Crystals that contain cadmium: calculated volumes per atom

Using UPET with PET-OMat-S, we calculated the volumes per atom of 7 crystals that contain cadmium, and the results are collected in the table. Values of mean atomic mass follow from the formula alone.

| crystal | volume per atom (Å³) | mean atomic mass (u) |
|---|---|---|
| CdPb4S5 (P-6m2) | 31.612 | 110 |
| Zn2CdHgTe2Se2 (Pm) | 29.887 | 107 |
| Cd8Te5S3 (P3m1) | 32.342 | 102 |
| SrGa2CdPd (P4/nmm) | 22.478 | 89 |
| Mg3Cd4HgSe4S4 (P3m1) | 26.948 | 73 |
| ZnCd3S4 (P3m1) | 24.652 | 66 |
| Ti3CdN (Pm-3m) | 14.690 | 54 |

Crystals with a larger volume per atom mostly have a higher mean atomic mass as well, though not without exceptions. For Cd8Te5S3 (volume per atom 32.342 Å³, mean atomic mass 102 u) and CdPb4S5 (volume per atom 31.612 Å³, mean atomic mass 110 u), the tendency fails: the larger volume per atom belongs to Cd8Te5S3, yet its mean atomic mass is lower.

At 32.342 Å³, the volume per atom of Cd8Te5S3 is the largest listed. Ti3CdN sits at the other end with 14.690 Å³. Of the entries, 4 contain sulfur. Their mean volume per atom is 28.889 Å³, against 22.352 Å³ for the remainder. Calculations like these say nothing about whether all the crystals can be made. Some of them exist only on paper.